# Work function and surface energy for a set of films that contain gold

Below are the work function and surface energy of 10 films that contain gold. All values come from PBEsol calculations run in Quantum ESPRESSO.

| crystal | crystal structure | film | work function (eV) | surface energy (J/m²) |
|---|---|---|---|---|
| Zr5HfAgAu2(100) | Fmm2 | 9.2 Å | 3.8 | 1.9 |
| Ti3Au(111) | Cu3Au type | 13.9 Å | 4.4 | 2.0 |
| AuPd(11-20) | R-3m | 4.2 Å | 5.1 | 1.7 |
| MgGaAu2(10-10) | P6_3/mmc | 3.8 Å | 4.3 | 1.3 |
| Y3Au2(100) | P4/mbm | 12.1 Å | 3.6 | 1.3 |
| CuAuSn2(010) | Pnnm | 7.3 Å | 4.3 | 0.8 |
| InAg2Au(11-20) | P3m1 | 6.0 Å | 4.3 | 0.8 |
| InAu3(100) | Pmmn | 4.7 Å | 4.7 | 0.8 |
| In2Au(110) | antifluorite | 4.6 Å | 4.3 | 0.7 |
| AuPd3(111) | Cu3Au type | 9.1 Å | 5.4 | 1.6 |

Ranked by work function, AuPd3(111) stands at the top with 5.4 eV and Y3Au2(100) at the bottom with 3.6 eV. Across these crystals, work function does not follow surface energy in any obvious way.